The table lists the work function and density of states near the Fermi level of 16 films with (11-20) faces, all calculated with r2SCAN+rVV10 in VASP. The crystal structures had been relaxed with PBEsol before these calculations.

| crystal | crystal structure | film | work function (eV) | DOS within 0.2 eV of the Fermi level (states/eV per atom) |
|---|---|---|---|---|
| ZrWN2(11-20) | P-6m2 | 5.5 Å | 3.16 | 0.200 |
| Si6SnC(11-20) | R3m | 11.2 Å | 4.27 | 0.230 |
| TaSnS2(11-20) | P6_3/mmc | 6.6 Å | 4.26 | 0.258 |
| FePdSi4(11-20) | R-3m | 5.6 Å | 4.93 | 0.379 |
| CoPtO2(11-20) | R-3m | 8.4 Å | 4.74 | 0.384 |
| Zr2Hf2C3N(11-20) | R-3m | 4.9 Å | 3.48 | 0.415 |
| NbN(11-20) | WC type | 10.3 Å | 4.26 | 0.424 |
| VWCN(11-20) | R3m | 6.0 Å | 4.39 | 0.445 |
| ZrTi2WC4(11-20) | R-3m | 4.7 Å | 4.00 | 0.470 |
| AlAgAu(11-20) | R3m | 4.4 Å | 4.72 | 0.488 |
| W2MoN3(11-20) | P-6m2 | 7.1 Å | 4.60 | 0.496 |
| WMoN2(11-20) | P-6m2 | 7.1 Å | 4.54 | 0.540 |
| PdTe(11-20) | – | 10 Å, Pd at the surface | 4.74 | 0.559 |
| RuMoN2(11-20) | P6_3/mmc | 5.7 Å | 4.42 | 0.564 |
| CrMoCN(11-20) | P3m1 | 4.2 Å | 4.32 | 0.578 |
| FeNi(11-20) | WC type | 6.2 Å | 4.21 | 0.661 |

No clear connection between the density of states near the Fermi level and the work function appears among these crystals. The 3 crystals that contain zirconium have a mean work function of 3.55 eV, the others one of 4.49 eV. FePdSi4(11-20) has the largest work function in the table, 4.93 eV, and ZrWN2(11-20) has the smallest, at 3.16 eV.